**Computed lattice parameter a and density for crystals of space group P4mm that contain bismuth**

Using GPAW 26.7.0 with r2SCAN, I obtained the lattice parameter a and density of 6 crystals of space group P4mm that contain bismuth, listed in the table below. I derived the mean atomic mass from the chemical formula, not from the calculations.

| crystal | a (Å) | density (g/cm³) | mean atomic mass (u) |
|---|---|---|---|
| NaTi2BiO6 | 5.381 | 5.57 | 42.4 |
| Ca4SnBi | 4.884 | 4.05 | 81.3 |
| Ca4AlBi | 4.839 | 3.31 | 66.0 |
| LiBiSe2 | 4.120 | 6.12 | 93.5 |
| Ba2VBiN4 | 4.079 | 6.76 | 73.8 |
| Ru4BiP | 3.868 | 11.18 | 107.4 |

As a rule, though with some exceptions, I find a smaller lattice parameter a for crystals whose density is higher. For NaTi2BiO6 and Ca4AlBi, the trend is reversed: NaTi2BiO6 has the higher density of the two (5.57 g/cm³ and 3.31 g/cm³), but the lattice parameter a of NaTi2BiO6 (5.381 Å) is larger than that of Ca4AlBi (4.839 Å).